**Table of surface energy, work function, density of states near the Fermi level and net spin moment per atom for films that contain vanadium**

For 16 films that contain vanadium, the surface energy, work function, density of states near the Fermi level and net spin moment per atom were calculated with PBE in GPAW 26.7.0 and are given in the table.

| crystal | crystal structure | film | surface energy (J/m²) | work function (eV) | DOS within 0.2 eV of the Fermi level (states/eV per atom) | net moment per atom (μB) |
|---|---|---|---|---|---|---|
| VCo2Sn(110) | Heusler | 6.4 Å | 1.6 | 4.46 | 1.212 | 0.382 |
| VFeCoSi(110) | F-43m | 4.0 Å | 2.1 | 4.58 | 0.986 | 0.058 |
| VCr2Te4(001) | C2/m | 12.3 Å | 0.8 | 4.76 | 0.537 | 1.284 |
| VAl3(100) | I4/mmm | 7.5 Å | 1.9 | 4.46 | 0.612 | 0.137 |
| TaVO4(100) | Cmmm | 9.9 Å | 1.0 | 4.22 | 0.398 | 0.317 |
| VWO4(100) | Cmmm | 13.3 Å | 0.8 | 4.68 | 0.384 | 0.293 |
| VMnBi2(11-20) | P-3m1 | 8.4 Å | 0.7 | 4.33 | 0.762 | 1.425 |
| VCo2Si(110) | Heusler | 4.0 Å | 1.9 | 4.65 | 0.864 | 0.222 |
| V2O3(0001) | R-3c | 9.6 Å | 1.4 | 3.28 | 0.516 | 0.614 |
| VO2(001) | P4_2/mnm | 5.7 Å | 1.0 | 4.87 | 0.497 | 0.333 |
| VAu4(110) | I4/m | 13.8 Å | 1.0 | 4.88 | 0.945 | 0.479 |
| TaVSe4(010) | Cmmm | 8.9 Å | 0.1 | 5.09 | 0.687 | 0.303 |
| VFeB2(010) | Amm2 | 4.5 Å | 3.7 | 4.44 | 1.045 | 0.360 |
| VMnP(100) | P4/nmm | 3.5 Å | 2.2 | 4.34 | 1.169 | 0.947 |
| TiVO4(100) | Cmmm | 9.8 Å | 0.6 | 5.97 | 0.336 | 0.167 |
| VCoCu(100) | I4mm | 7.5 Å | 2.5 | 4.16 | 1.060 | 0.260 |

No clear link between net spin moment per atom and work function appears here.